Calculated values of Debye temperature, elastic constant C11, elastic constant C12 and density of states near the Fermi level are given below for 13 crystals of space group I4_1/amd. All were obtained with PBEsol in the unnamed code.

| crystal | elastic Debye temperature (K) | C11 (GPa) | C12 (GPa) | DOS within 0.2 eV of the Fermi level (states/eV per atom) |
|---|---|---|---|---|
| TiB | 978 | 474.09 | 98.0 | 0.56 |
| TiNbC2 | 874 | 667.43 | 111.4 | 0.29 |
| MnB | 849 | 404.22 | 175.7 | 0.72 |
| ZrTiC2 | 782 | 501.08 | 112.1 | 0.15 |
| MoB | 762 | 584.75 | 208.3 | 0.33 |
| TaB2 | 662 | 555.66 | 206.7 | 0.30 |
| HfTiC2 | 651 | 531.65 | 109.2 | 0.15 |
| HfNbC2 | 647 | 642.19 | 106.3 | 0.27 |
| Sc2N | 611 | 238.35 | 66.2 | 0.98 |
| WB | 566 | 591.88 | 244.6 | 0.29 |
| HfCuN2 | 432 | 453.32 | 188.9 | 0.44 |
| ThSi2 | 317 | 173.60 | 88.3 | 0.72 |
| La2BiTe | 201 | 149.33 | 11.4 | 0.51 |

The elastic constant C11 and the density of states near the Fermi level tend to move in opposite directions, a higher elastic constant C11 usually being accompanied by a lower density of states near the Fermi level. An exception is seen for TiNbC2 and ZrTiC2: TiNbC2 has the higher elastic constant C11 of the two (667.43 GPa against 501.08 GPa), yet its density of states near the Fermi level is higher (0.29 states/eV per atom against 0.15 states/eV per atom). Averaged over the 4 crystals that contain carbon, the density of states near the Fermi level is 0.21 states/eV per atom. For the remaining crystals the average is 0.54 states/eV per atom.